## Young's modulus and effective electron mass of crystals that contain lithium

11 crystals that contain lithium listed. Their Young's modulus and effective electron mass were calculated with LDA, run in VASP.

```
crystal       structure  Young's modulus (GPa)  electron mass (mₑ)
LiBiF4             R-3m                   56.2                 1.3
Li3PSe2S2          Fmm2                   29.0                 1.2
Li2TeO3              Cc                   68.7                 0.9
Li2ZrMoO6           R-3                  206.6                 0.6
NaLi3O2           Pn-3m                   54.7                 0.6
Li2O       antifluorite                  183.4                 0.5
LiCl          rock salt                   67.2                 0.4
LiAlSe2            R-3m                  100.8                 0.4
Li2S       antifluorite                   86.3                 0.4
Li5AlTeN2        P4/mmm                   73.7                 0.2
Na5Li3Te4         P-43m                   31.0                 0.2
```

Sorting by effective electron mass says little about Young's modulus here.